## Computed outward shift of the neighbours and maximum gap near the Fermi level of point defects in crystals that contain gold

Each row is one of 6 point defects in crystals that contain gold. The columns hold outward shift of the neighbours and maximum gap near the Fermi level. The values come from PBE calculations run in Quantum ESPRESSO.

| crystal | crystal structure | defect | mean outward shift of neighbours (Å) | max. gap near the Fermi level (eV) |
|---|---|---|---|---|
| Au2O3 | Fdd2 | O vacancy (3-fold site), cell of 29 atoms | -0.08 | 0.49 |
| Na4CuAuP2 | C2/m | P vacancy, cell of 31 atoms | 0.02 | 0.58 |
| Au2BrCl | I4_1md | Au-on-Cl antisite, −2.4% biaxial strain in the (001) plane, cell of 32 atoms | -0.26 | 1.67 |
| RbAu3O2 | P-3m1 | Rb vacancy, cell of 35 atoms | 0.04 | 1.80 |
| KAuF4 | I4/mcm | K vacancy, cell of 23 atoms | 0.11 | 2.38 |
| YAuO2 | P6_3/mmc | Au vacancy, −1.5% biaxial strain in the (0001) plane, cell of 31 atoms | 0.14 | 2.88 |

- The outward shift of the neighbours ranges from -0.26 Å for the Au-on-Cl antisite in Au2BrCl to 0.14 Å for the Au vacancy in YAuO2.
- Where the maximum gap near the Fermi level is larger, the outward shift of the neighbours is usually larger too.
- Compare the Au-on-Cl antisite in Au2BrCl with the O vacancy in Au2O3. The maximum gap near the Fermi level of the Au-on-Cl antisite in Au2BrCl, 1.67 eV, is larger than the 0.49 eV of the O vacancy in Au2O3. The outward shift of the neighbours of the Au-on-Cl antisite in Au2BrCl, -0.26 Å, is smaller than the -0.08 Å of the O vacancy in Au2O3. This goes against the tendency.